Below are formation energy and lattice parameter a of 6 crystals of space group P31m that contain arsenic. The values come from r2SCAN+D3(BJ) calculations run in the unnamed code. Mean atomic mass is not a calculated result. It follows from the formula.

| crystal | formation energy (eV/atom) | a (Å) | mean atomic mass (u) |
|---|---|---|---|
| In6Sb2As3P | -0.292 | 7.56 | 99.02 |
| In6SbAs2P3 | -0.309 | 7.39 | 87.79 |
| In6AsN5 | -0.099 | 6.33 | 69.49 |
| Al3Ga2InAs6 | -0.499 | 6.98 | 65.40 |
| Zn6As3BrCl2 | -0.497 | 7.06 | 63.99 |
| Ga6AsN5 | -0.502 | 5.73 | 46.94 |

Crystals with a higher mean atomic mass mostly have a larger lattice parameter a as well. An exception: In6AsN5 has a higher mean atomic mass than Zn6As3BrCl2 (69.49 u, 63.99 u), while its lattice parameter a of 6.33 Å is smaller than the 7.06 Å of Zn6As3BrCl2. The largest lattice parameter a in the table belongs to In6Sb2As3P (7.56 Å), the smallest to Ga6AsN5 (5.73 Å).